**Results for crystals that contain hafnium: mean nearest-neighbour distance and density**

The table lists the mean nearest-neighbour distance and density of 16 crystals that contain hafnium, which we calculate with r2SCAN in VASP 6.6.1. We compute the mean atomic mass from the formula rather than from the simulations.

| crystal | structure | mean atomic mass (u) | mean nearest-neighbour distance (Å) | density (g/cm³) |
|---|---|---|---|---|
| HfW | R-3m | 181 | 2.959 | 16.136 |
| Hf3As2 | C2/m | 137 | 2.694 | 11.758 |
| HfRuWC | P-6m2 | 119 | 2.315 | 14.321 |
| Hf3SnC2 | P-3m1 | 113 | 2.065 | 10.274 |
| Zr2Hf2N3 | R3m | 83 | 2.259 | 10.218 |
| HfTiN | Pm | 80 | 2.136 | 9.634 |
| HfMoAs2O2 | C2/m | 76 | 2.152 | 7.722 |
| HfTiSiC | R3m | 67 | 2.316 | 7.729 |
| Hf3Ti5Si8 | Pmm2 | 62 | 2.607 | 6.548 |
| Sr3Hf2O7 | I4/mmm | 61 | 2.184 | 6.934 |
| Sr3ZrHfO7 | I4mm | 54 | 2.191 | 6.026 |
| KScHf2O6 | P4/mmm | 54 | 2.166 | 6.795 |
| Zr2Hf4SiGeO16 | P-4m2 | 52 | 1.862 | 7.128 |
| HfSi2PbO8 | Imm2 | 47 | 1.809 | 7.532 |
| ZrHfSiGeO8 | P2 | 42 | 1.783 | 6.850 |
| HfSi4GeN8 | Pm | 34 | 1.759 | 4.815 |

Crystals with a larger mean nearest-neighbour distance mostly have a higher mean atomic mass as well. A case that does not fit is the comparison of Hf3Ti5Si8 (mean nearest-neighbour distance 2.607 Å, mean atomic mass 62 u) with Hf3SnC2 (mean nearest-neighbour distance 2.065 Å, mean atomic mass 113 u), where the larger mean nearest-neighbour distance is accompanied by a lower mean atomic mass. The largest value of the mean nearest-neighbour distance belongs to HfW (2.959 Å) and the smallest to HfSi4GeN8 (1.759 Å).